**Calculated surface energy and mean nearest-neighbour distance for films that contain lithium**

The table below lists the surface energy and mean nearest-neighbour distance of 16 films that contain lithium, calculated with PET-OMAD-S in UPET.

| crystal | crystal structure | film | surface energy (J/m²) | mean nearest-neighbour distance (Å) |
|---|---|---|---|---|
| BaLi2GeS4(100) | I-42m | 10.0 Å | 0.4 | 2.385 |
| Li2AgP(0001) | P6_3/mmc | 7.7 Å | 0.4 | 2.500 |
| Li3Ga2(10-11) | R-3m | 10.9 Å | 0.8 | 2.632 |
| Li3Ag2(110) | P4/mmm | 4.5 Å | 0.6 | 2.722 |
| Li3YBi2(10-10) | P-3m1 | 4.0 Å | 0.9 | 2.880 |
| LiSi2N3(110) | Cmc2_1 | 9.2 Å | 1.8 | 1.743 |
| LiAsSe2(010) | Cc | 8.1 Å | 0.2 | 2.436 |
| LiBr(10-10) | wurtzite | 10.7 Å | 0.2 | 2.455 |
| LiB2C4(010) | Amm2 | 11.8 Å | 3.8 | 1.569 |
| Na3LiS4(11-20) | P-6m2 | 6.5 Å | 0.4 | 2.397 |
| CsLiCrO4(110) | F-43m | 8.7 Å | 0.3 | 1.865 |
| Li2ZrN2(10-11) | P-3m1 | 7.5 Å | 2.1 | 1.938 |
| LiNbO3(11-20) | R3c | 10.1 Å | 1.1 | 1.877 |
| LiCdAg2(110) | Heusler | 9.1 Å | 0.8 | 2.767 |
| Li2CdAg(100) | F-43m | 6.9 Å | 0.7 | 2.726 |
| Ba2LiOsO6(110) | Fm-3m | 11.4 Å | 0.7 | 2.060 |

Of all entries, Li3YBi2(10-10) has the largest mean nearest-neighbour distance (2.880 Å) and LiB2C4(010) the smallest (1.569 Å). Plotting the surface energy against the mean nearest-neighbour distance for these entries gives no recognizable trend.